For 11 films with (11-20) faces, the minimum direct gap, electron affinity and ionisation energy were calculated with SCAN, using VASP, and are collected in the table. The crystal structures had been relaxed beforehand with PBE.

\begin{tabular}{lrrrrr}
\hline
crystal & crystal structure & film & minimum direct gap (eV) & electron affinity (eV) & ionisation energy (eV) \\
\hline
SiC2(11-20) & P3m1 & 5.9 Å & 0.7 & 4.7 & 5.2 \\
BeSnAs2(11-20) & R3m & 4.0 Å & 1.3 & 4.5 & 5.4 \\
CdHgTeSe(11-20) & R3m & 6.8 Å & 1.2 & 4.3 & 5.5 \\
Mg2PBr(11-20) & R3m & 12.7 Å & 1.4 & 3.9 & 5.3 \\
AlInBiSb(11-20) & R3m & 4.6 Å & 1.3 & 3.8 & 4.9 \\
Ge(11-20) & P6\_3/mmc & 12.2 Å, H-capped & 1.0 & 3.5 & 4.5 \\
Mg4TeSe3(11-20) & R3m & 6.5 Å & 2.9 & 3.1 & 5.9 \\
BN(11-20) & wurtzite & 5.1 Å & 4.5 & 2.4 & 6.9 \\
YAlO3(11-20) & R-3c & 10.6 Å & 4.6 & 2.2 & 6.8 \\
CsKBr2(11-20) & R-3m & 7.5 Å & 4.2 & 1.3 & 5.5 \\
NaYF4(11-20) & R-3m & 7.9 Å & 7.0 & 1.2 & 8.2 \\
\hline
\end{tabular}

The largest electron affinity in the table is found for SiC2(11-20) (4.7 eV), the smallest for NaYF4(11-20) (1.2 eV). Crystals with a larger minimum direct gap mostly have a smaller electron affinity. Not all crystals follow this pattern. For BeSnAs2(11-20), the minimum direct gap is 1.3 eV and thus larger than the 1.0 eV of Ge(11-20), while the electron affinity of BeSnAs2(11-20) (4.5 eV) is larger than that of Ge(11-20) (3.5 eV).